**Computed elastic constant C44 and transverse speed of sound for crystals that contain aluminium**

Here I report calculated elastic constant C44 and transverse speed of sound for 7 crystals that contain aluminium. All values come from SevenNet-l3i5 calculations carried out in SevenNet.

```
crystal,C44 (GPa),transverse speed of sound (km/s)
TaAlN2 (P-3m1),121.3,4.11
Mo2AlC (P-6m2),54.0,3.23
Y6Al2O (Fm-3m),28.3,2.07
AlGaIn2O4 (P-3m1),25.4,3.06
SrZrAl2O6 (P4/mmm),122.6,4.61
MgAl4CuO8 (F-43m),101.0,4.19
Al2Ga4As3P3 (P3m1),27.3,2.87
```

Crystals with a higher elastic constant C44 tend to have a higher transverse speed of sound as well. An exception is found for Y6Al2O and AlGaIn2O4: the elastic constant C44 of Y6Al2O is higher (28.3 GPa against 25.4 GPa), yet its transverse speed of sound is lower (2.07 km/s against 3.06 km/s). SrZrAl2O6 shows the highest transverse speed of sound in the table, 4.61 km/s, while Y6Al2O shows the lowest, 2.07 km/s.